How films that contain sulfur compare: net spin moment per atom, electron affinity and ionisation energy

This table covers 6 films that contain sulfur. Its columns show the net spin moment per atom, electron affinity and ionisation energy. Each value is the result of a calculation with PBEsol, done in the unnamed code.

```
crystal,crystal structure,film,net moment per atom (μB),electron affinity (eV),ionisation energy (eV)
Gd2SO2(0001),–,"12 Å, S at the surface",2.80,5.598,7.260
Ba2CuP2S2O6(001),–,"13 Å, S at the surface",0.08,6.252,6.433
NaCrS2(11-20),R-3m,8.8 Å,0.75,3.987,4.033
VTl2CS(11-20),P-6m2,3.5 Å,0.20,3.273,3.605
CaFeSO(11-20),P6_3mc,7.5 Å,1.00,3.532,3.706
CsCrS2(11-20),R-3m,7.3 Å,0.75,2.591,2.697
```

The net spin moment per atom and the ionisation energy vary here without a clear connection. The net spin moment per atom ranges from 0.08 μB for Ba2CuP2S2O6(001) up to 2.80 μB for Gd2SO2(0001).